A table of calculated net spin moments per atom for crystals of three elements

The table lists the net spin moments per atom of 10 crystals of three elements, calculated with WC in FLEUR. The calculations were carried out on structures relaxed with PBE. The column for mean atomic mass followed from the composition alone and did not depend on the calculations.

```
crystal	structure	net moment per atom (μB)	mean atomic mass (u)
CeGd2O3	I-4m2	2.74	83.77
Co3Ni4Ag	P2/m	0.96	64.93
Mn3Co3Ni4	P4mm	1.12	57.64
Fe7Co6Ni	P2/m	2.19	57.37
Fe4Co3Ni	Cmmm	2.12	57.36
V6CoCu	P-6m2	0.09	53.52
FeCoB	Amm2	0.94	41.86
LiNi3C	Pm-3m	0.00	39.01
ZnNi2O4	spinel	0.29	35.25
Ti4CrN5	R-3m	0.21	31.35
```

Across the table, the net spin moment per atom and the mean atomic mass mostly increased together. The tendency did not hold for Fe7Co6Ni compared with Co3Ni4Ag: with a larger net spin moment per atom (2.19 μB against 0.96 μB), Fe7Co6Ni had a lower mean atomic mass, 57.37 u against 64.93 u.